Crystals that contain tin: calculated density, formation energy and volume per atom

For 7 crystals that contain tin, the density, formation energy and volume per atom were calculated with r2SCAN using GPAW, and the results are collected in the following table. The column for the mean atomic mass requires no calculation, as its values are determined by the chemical formula alone.

```
crystal     structure  density (g/cm³)  mean atomic mass (u)  formation energy (eV/atom)  volume per atom (Å³)
V10Si3Sn3       P-62m            6.555                 59.36                     -0.1677                15.039
Si2GeSnO8          P3            2.869                 31.29                     -2.2159                18.108
FeSn2          I4/mcm            8.370                 97.75                      0.1392                19.394
Cu2ZnSnS4      Pmn2_1            4.592                 54.93                     -0.5885                19.862
Li2LaSn       Heusler            5.176                 67.88                     -0.5474                21.776
Ga2CdSnAs4      I-42m            5.465                 83.78                     -0.3100                25.457
Sn4TeSeS2        C2/m            5.750                 93.19                     -0.3503                26.913
```

Among all entries, the highest formation energy is found for FeSn2 and the lowest formation energy for Si2GeSnO8, with values of 0.1392 eV/atom and -2.2159 eV/atom respectively. Sorting the crystals by density reveals a general tendency for the formation energy to be higher where the density is higher. A counterexample is provided by Sn4TeSeS2, whose density of 5.750 g/cm³ is higher than the 5.465 g/cm³ of Ga2CdSnAs4, while its formation energy of -0.3503 eV/atom is lower than that of Ga2CdSnAs4, which is -0.3100 eV/atom.